# Ionisation energy and energy above the bulk for a set of single layers

The following 13 single layers were calculated with PBE+D3 in SIESTA, and the table gives their ionisation energy and energy above the bulk.

```
crystal       ionisation energy (eV)  energy above the bulk (J/m²)
CdBiClO2                        6.62                         0.910
MgH2O2                          4.59                         0.877
LaBiS2O                         5.26                         0.754
Bi2Sb2Te3Se3                    5.36                         0.426
BiSbTe3                         5.21                         0.403
Sb2S3                           5.88                         0.383
SnO                             5.24                         0.374
GaS                             6.11                         0.337
GaSe                            5.71                         0.330
SiS2                            6.20                         0.295
MgBr2                           7.21                         0.262
CaCdCl4                         8.01                         0.260
MgCl2                           8.29                         0.222
```

A higher energy above the bulk mostly goes with a lower ionisation energy in this set. The tendency does not hold for CdBiClO2 compared with SnO. With a higher energy above the bulk (0.910 J/m², against 0.374 J/m² for SnO), CdBiClO2 has a higher ionisation energy, 6.62 eV against 5.24 eV.